## Gap between filled and empty levels, maximum shift of a host atom and defect formation energy calculated for zinc interstitials

We consider 14 zinc interstitials. Their gap between filled and empty levels, maximum shift of a host atom and defect formation energy were calculated at the PBEsol level with VASP and are listed in the table.

```
crystal     crystal structure                             defect  gap between filled and empty levels (eV)  max. shift of a host atom (Å)  defect formation energy (eV)
ZnCdSe2                  P3m1  Zn interstitial, cell of 33 atoms                                     0.000                           0.21                         1.860
Mg2Zn2CdO5                R3m  Zn interstitial, cell of 31 atoms                                     0.000                           2.24                         1.589
ZnCd3Se4                P-43m  Zn interstitial, cell of 33 atoms                                     0.645                           0.15                         1.769
HgZnTe2                 P-4m2  Zn interstitial, cell of 33 atoms                                     0.000                           0.11                         1.753
MgZn3Te4                I-42m  Zn interstitial, cell of 33 atoms                                     0.175                           0.09                         1.835
ScZnInO4                  R3m  Zn interstitial, cell of 29 atoms                                     0.025                           1.23                         3.271
ZnBe3SeO3                  Pm  Zn interstitial, cell of 33 atoms                                     1.398                           2.19                         1.918
MgZn4Cd3O8               P3m1  Zn interstitial, cell of 33 atoms                                     0.000                           1.57                         1.942
NaZnAs                 P4/nmm  Zn interstitial, cell of 25 atoms                                     0.000                           0.35                         2.170
ZnSe              zinc blende  Zn interstitial, cell of 33 atoms                                     0.051                           0.10                         4.077
Zn3CdO4                  P3m1  Zn interstitial, cell of 33 atoms                                     0.000                           1.25                         1.448
Zn3SeS2                  P3m1  Zn interstitial, cell of 37 atoms                                     0.623                           0.25                         2.950
SrZn2P2                 P-3m1  Zn interstitial, cell of 31 atoms                                     0.000                           0.13                         2.056
ZnO                  wurtzite  Zn interstitial, cell of 37 atoms                                     0.000                           0.21                         3.430
```

The largest maximum shift of a host atom in the table belongs to the Zn interstitial in Mg2Zn2CdO5 (2.24 Å), and the smallest to the Zn interstitial in MgZn3Te4 (0.09 Å). The defect formation energy does not follow the maximum shift of a host atom in any evident way here.

Averaged over the 6 crystals that contain oxygen, the maximum shift of a host atom is 1.45 Å. For the remaining crystals, the average is 0.17 Å. For the Zn interstitial in ScZnInO4 and the Zn interstitial in Zn3CdO4, the maximum shift of a host atom is nearly the same, 1.23 Å and 1.25 Å, whereas the defect formation energy differs clearly, 3.271 eV compared with 1.448 eV.

The defects are neutral, and their energies are given for atoms exchanged with the pure elements.